UPET calculations with PET-MAD-S 1.6 supplied the shear moduli of the 13 crystals of three elements tabulated below. Being fixed by the formula, the mean atomic mass is listed for reference and was not calculated.

| crystal | structure | shear modulus (GPa) | mean atomic mass (u) |
|---|---|---|---|
| Pb5Se4S | Immm | 22.9 | 138 |
| Zn3AgPt4 | I4/mmm | 65.0 | 136 |
| PtRhRu2 | P4mm | 140.1 | 125 |
| Si5Ge2Pb5 | Pmm2 | 21.7 | 110 |
| Sc2Hf2Al3 | P6/mmm | 61.9 | 75 |
| Ga3As2N | Imm2 | 53.4 | 62 |
| Nb8C3N5 | Pmmm | 113.8 | 53 |
| Si4GeSn | C222_1 | 44.7 | 51 |
| Al5As4P | I-4m2 | 41.2 | 47 |
| ZnGeN2 | R3m | 88.2 | 42 |
| ZrTi2N3 | P2/m | 145.8 | 38 |
| Sc2InF9 | Cmmm | 40.0 | 31 |
| Li2GeN2 | I4/mmm | 16.5 | 23 |

Of the crystals listed, ZrTi2N3 has the highest shear modulus, 145.8 GPa, and Li2GeN2 the lowest, 16.5 GPa. Sorting the table by shear modulus does not bring the mean atomic masses into any clear order.